### Crystals with the Heusler structure and their calculated lattice parameter a and maximum zone-centre phonon frequency without LO shift

For this numerical experiment the lattice parameter a and maximum zone-centre phonon frequency without LO shift of 14 crystals with the Heusler structure were calculated with PET-OMat-S, using UPET 0.3.1, and the results are collected in the following table.

\begin{tabular}{lrr}
\hline
crystal & a (Å) & max. phonon at Γ, no LO shift (cm⁻¹) \\
\hline
Sr2LaIn & 8.49 & 95.03 \\
Sr2NdIn & 8.45 & 102.52 \\
CsNa2As & 7.80 & 132.73 \\
ZnCu2Ge & 6.06 & 151.08 \\
MnGaPt2 & 6.22 & 199.85 \\
TiCo2Hg & 6.07 & 204.96 \\
Sc2ZnPd & 6.67 & 215.34 \\
ScGaPt2 & 6.41 & 229.75 \\
Mn2CrSn & 6.07 & 237.42 \\
TiMnCo2 & 5.85 & 253.04 \\
AlNi2Ag & 5.94 & 264.92 \\
AlNi2Ge & 5.81 & 283.58 \\
AlCo2Mo & 5.88 & 308.47 \\
TiAlNi2 & 5.89 & 316.49 \\
\hline
\end{tabular}

Within the table, TiAlNi2 has the highest maximum zone-centre phonon frequency without LO shift, at 316.49 cm⁻¹, while Sr2LaIn has the lowest, at 95.03 cm⁻¹. On the whole, the maximum zone-centre phonon frequency without LO shift is lower where the lattice parameter a is larger, even if not every pair of crystals follows this pattern. Not all crystals follow the trend, as ScGaPt2 and ZnCu2Ge show. The lattice parameter a is larger for ScGaPt2 (6.41 Å versus 6.06 Å), but the maximum zone-centre phonon frequency without LO shift of ScGaPt2, 229.75 cm⁻¹, is higher than that of ZnCu2Ge, 151.08 cm⁻¹. Averaged over the 4 crystals that contain aluminium, the maximum zone-centre phonon frequency without LO shift comes to 293.37 cm⁻¹, compared with 182.17 cm⁻¹ for the others.